**Crystals that contain aluminium: Drude plasma energy and Debye temperature**

Calculated values (PBE, VASP 6.6.1) of the Drude plasma energy and Debye temperature are tabulated for 6 crystals that contain aluminium. The column of mean atomic mass was obtained from the formula alone.

| crystal | structure | mean atomic mass (u) | Drude plasma energy (eV) | elastic Debye temperature (K) |
|---|---|---|---|---|
| TaAl3 | I4/mmm | 65.5 | 2.0 | 508.6 |
| NbAlRu2 | P4/mmm | 80.5 | 3.8 | 472.5 |
| Al3Rh2Ru | P-3m1 | 64.6 | 5.2 | 533.4 |
| AlFeCo2 | Heusler | 50.2 | 5.3 | 548.9 |
| ScAl3 | Cu3Au type | 31.5 | 5.7 | 602.3 |
| Al2CuAg | Imm2 | 56.3 | 6.6 | 322.9 |

- The Debye temperature ranges from 322.9 K for Al2CuAg to 602.3 K for ScAl3.
- A higher mean atomic mass tends to go with a lower Debye temperature, though not in every case.
- TaAl3 and Al2CuAg run against this. TaAl3 has the higher mean atomic mass (65.5 u against 56.3 u), but its Debye temperature, 508.6 K, is higher than the 322.9 K of Al2CuAg.